Films with (001) faces that contain copper: density of states near the Fermi level, mean nearest-neighbour distance and surface energy

The table below lists the density of states near the Fermi level, mean nearest-neighbour distance and surface energy of 9 films with (001) faces that contain copper, calculated with PBE in VASP.

```
crystal          crystal structure    film  DOS within 0.2 eV of the Fermi level (states/eV per atom)  mean nearest-neighbour distance (Å)  surface energy (J/m²)
CuS2(001)                     Pa-3   8.7 Å                                                       0.61                                 2.16                    0.2
CuSe2(001)                    Pnnm   9.5 Å                                                       0.59                                 2.41                    0.3
NiCu5(001)                    P2/m   6.2 Å                                                       0.53                                 2.52                    1.3
NiCu4(001)                    C2/m  16.3 Å                                                       0.48                                 2.50                    1.5
Al4Cu(001)                    C2/m  11.9 Å                                                       0.40                                 2.64                    1.0
Mg2CuAgAs2(001)              P-4m2  19.9 Å                                                       0.08                                 2.72                    0.5
Cu4Pt(001)                    Immm   6.6 Å                                                       0.46                                 2.54                    1.6
NiCu6(001)                    C2/m   7.6 Å                                                       0.45                                 2.51                    1.6
Cu(001)                        fcc   7.3 Å                                                       0.31                                 2.54                    1.5
```

Crystals with a larger mean nearest-neighbour distance mostly have a lower density of states near the Fermi level. This does not hold for NiCu5(001) and NiCu4(001). The mean nearest-neighbour distance of NiCu5(001) is larger (2.52 Å against 2.50 Å), while its density of states near the Fermi level is higher (0.53 states/eV per atom against 0.48 states/eV per atom). A close match in mean nearest-neighbour distance does not mean a close match in density of states near the Fermi level: NiCu5(001) and Cu(001) have 2.52 Å and 2.54 Å, but 0.53 states/eV per atom and 0.31 states/eV per atom.